For 7 films with (100) faces, the density of states near the Fermi level and maximum atomic spin moment were calculated in the unnamed plane-wave code at the r2SCAN level and are listed below. Relaxation of the crystal structures had been carried out with PBE beforehand.

```
crystal              crystal structure                     film  DOS within 0.2 eV of the Fermi level (states/eV per atom)  max. spin moment of an atom (μB)
FeNi(100)                         C2/m                   16.5 Å                                                       0.84                             3.108
LiLaVO4(100)                    P4/nmm                    5.7 Å                                                       0.24                             0.770
TiFeB2(100)                     Pmn2_1                    6.0 Å                                                       0.59                             1.943
Co3PdIr3Si3Ge2(100)                  –  14 Å, Pd at the surface                                                       0.34                             1.609
Mn2SiGe(100)                      P2_1                    9.2 Å                                                       0.53                             3.229
AlFe6AsN2(100)                   I-42m                    5.2 Å                                                       0.66                             2.550
VO2(100)                      P4_2/mnm                    6.9 Å                                                       0.37                             1.248
```

As a general tendency, a larger maximum atomic spin moment goes with a higher density of states near the Fermi level in this table. Compare Mn2SiGe(100) with AlFe6AsN2(100). The maximum atomic spin moment of Mn2SiGe(100) is larger (3.229 μB against 2.550 μB), yet its density of states near the Fermi level (0.53 states/eV per atom) is lower than that of AlFe6AsN2(100) (0.66 states/eV per atom). Maximum atomic spin moment ranges from 0.770 μB for LiLaVO4(100) up to 3.229 μB for Mn2SiGe(100).